## Crystals of space group Cmcm that contain oxygen, Poisson's ratio, volume per atom and Debye temperature

The table gives Poisson's ratio, volume per atom and Debye temperature for 9 crystals of space group Cmcm that contain oxygen, calculated with MACE-MPA-0 in MACE 0.3.16.

\begin{tabular}{lrrr}
\hline
crystal & Poisson's ratio & volume per atom (Å³) & elastic Debye temperature (K) \\
\hline
VCdO3 & 0.437 & 17.048 & 216.42 \\
Na2TeO4 & 0.295 & 16.157 & 282.28 \\
Ba2SrO3 & 0.302 & 20.342 & 285.84 \\
CeNO4 & 0.323 & 17.278 & 304.13 \\
BaSr2O3 & 0.281 & 18.966 & 325.07 \\
CdSn2O5 & 0.376 & 14.632 & 329.58 \\
Hf2ZnO5 & 0.326 & 13.758 & 364.84 \\
BaCaZr2O6 & 0.275 & 14.494 & 525.93 \\
Al2SiO5 & 0.273 & 9.483 & 905.31 \\
\hline
\end{tabular}

Broadly, Debye temperature falls as volume per atom rises. The tendency fails for BaSr2O3 and Na2TeO4: volume per atom 18.966 Å³ against 16.157 Å³, Debye temperature 325.07 K against 282.28 K. The crystal with the larger volume per atom, BaSr2O3, has the higher Debye temperature. The volume per atom is largest for Ba2SrO3 and smallest for Al2SiO5.